### Point defects in crystals that contain hafnium and their calculated gap between filled and empty levels and maximum shift of a host atom

Quantum ESPRESSO calculations at the PBEsol level were carried out for 11 point defects in crystals that contain hafnium, and the resulting gap between filled and empty levels and maximum shift of a host atom are tabulated below.

| crystal | crystal structure | defect | gap between filled and empty levels (eV) | max. shift of a host atom (Å) |
|---|---|---|---|---|
| HfTiPb2O6 | P4mm | O vacancy (next to 2 Hf), cell of 29 atoms | 0.84 | 0.47 |
| HfWO5 | Pmc2_1 | Li interstitial, cell of 29 atoms | 0.00 | 0.27 |
| Zr3HfO8 | I-42m | Zr interstitial, cell of 25 atoms | 0.67 | 0.23 |
| HfO2 | P4_2/nmc | Hf interstitial, +3% biaxial strain in the (001) plane, cell of 25 atoms | 0.79 | 0.21 |
| HfSnO4 | Cmmm | O vacancy (next to 1 Hf and 2 Sn), cell of 23 atoms | 1.00 | 0.17 |
| HfSO | P2_13 | Hf vacancy, cell of 23 atoms | 0.00 | 0.15 |
| HfTiO4 | P-42_1m | Hf-on-Ti antisite, cell of 24 atoms | 2.52 | 0.12 |
| Y2HfSiO7 | Cm | O vacancy (site 1 of 5), cell of 32 atoms | 1.62 | 0.07 |
| HfSiSn2O8 | Immm | Hf-on-Sn antisite, cell of 24 atoms | 2.33 | 0.03 |
| ZrHfO4 | Pc | Zr-on-Hf antisite, cell of 24 atoms | 3.72 | 0.01 |
| Ba2ZrHfO6 | Fm-3m | Zr-on-Hf antisite, cell of 40 atoms | 3.29 | 0.01 |

Crystals with a larger gap between filled and empty levels tend to have a smaller maximum shift of a host atom. An exception is formed by the O vacancy in HfTiPb2O6 and the Hf vacancy in HfSO: the gap between filled and empty levels of the O vacancy in HfTiPb2O6 (0.84 eV) is larger than that of the Hf vacancy in HfSO (0.00 eV), yet its maximum shift of a host atom (0.47 Å) is larger than that of the Hf vacancy in HfSO (0.15 Å).